# Crystals of three elements and their volume per atom and density

The following table gives the volume per atom and density of 9 crystals of three elements, as calculated with PET-OMAD-S+D3(BJ) in UPET 0.3.1. The column for the mean atomic mass was determined by the formula of each compound, not by the calculations.

| crystal | structure | mean atomic mass (u) | volume per atom (Å³) | density (g/cm³) |
|---|---|---|---|---|
| ZnCd3Se4 | Pc | 89.81 | 25.735 | 5.8 |
| Cd3SeS2 | Imm2 | 80.05 | 25.051 | 5.3 |
| ZnGa2Se4 | I-4 | 74.39 | 22.454 | 5.5 |
| GaAlAs2 | R3m | 61.64 | 22.145 | 4.6 |
| GaInP2 | Amm2 | 61.62 | 22.047 | 4.6 |
| SiPbCl6 | P312 | 56.00 | 27.977 | 3.3 |
| TaAsO4 | Cmmm | 53.31 | 11.869 | 7.5 |
| ZnSO4 | Pnma | 26.91 | 11.177 | 4.0 |
| Si4GeC5 | R3m | 24.50 | 10.465 | 3.9 |

Of the crystals in the table, SiPbCl6 had the largest volume per atom, at 27.977 Å³, and Si4GeC5 the smallest, at 10.465 Å³. Crystals with a larger volume per atom generally also had a higher mean atomic mass. A comparison of SiPbCl6 and ZnGa2Se4 gave a contrary result: SiPbCl6 had a larger volume per atom (27.977 Å³, against 22.454 Å³ for ZnGa2Se4), but its mean atomic mass was lower (56.00 u, against 74.39 u).